For 11 films with (110) faces I computed electron affinity and band gap at the PBEsol level in Quantum ESPRESSO. The table gives the values.

| crystal | crystal structure | film | electron affinity (eV) | band gap (eV) |
|---|---|---|---|---|
| SnO2(110) | rutile | 13.5 Å | 6.7 | 0.8 |
| TiS2(110) | I-42d | 9.5 Å | 5.3 | 1.2 |
| Al5B2N7(110) | – | 11 Å, B at the surface | 5.3 | 1.2 |
| Zr3W2O10(110) | – | 7 Å, W at the surface | 4.7 | 0.3 |
| Cd3Te2S(110) | – | 14 Å, S at the surface | 4.5 | 0.8 |
| InAlN2(110) | I-42d | 6.6 Å | 4.3 | 1.0 |
| Mg2As2O7(110) | C2/m | 15.3 Å | 4.3 | 3.3 |
| Cs2InAgF6(110) | Fm-3m | 12.7 Å | 3.9 | 2.1 |
| CdCN2(110) | I-42d | 10.3 Å | 3.8 | 2.2 |
| Mg4ZnO5(110) | C2/m | 5.6 Å | 3.3 | 1.5 |
| KH(110) | rock salt | 7.9 Å | 0.9 | 2.5 |

Crystals with a larger band gap mostly have a smaller electron affinity. Mg2As2O7(110) and Mg4ZnO5(110) are an exception. Mg2As2O7(110) has the larger band gap (3.3 eV against 1.5 eV). Yet its electron affinity is larger, at 4.3 eV against 3.3 eV. The largest electron affinity in the table belongs to SnO2(110) (6.7 eV), the smallest to KH(110) (0.9 eV).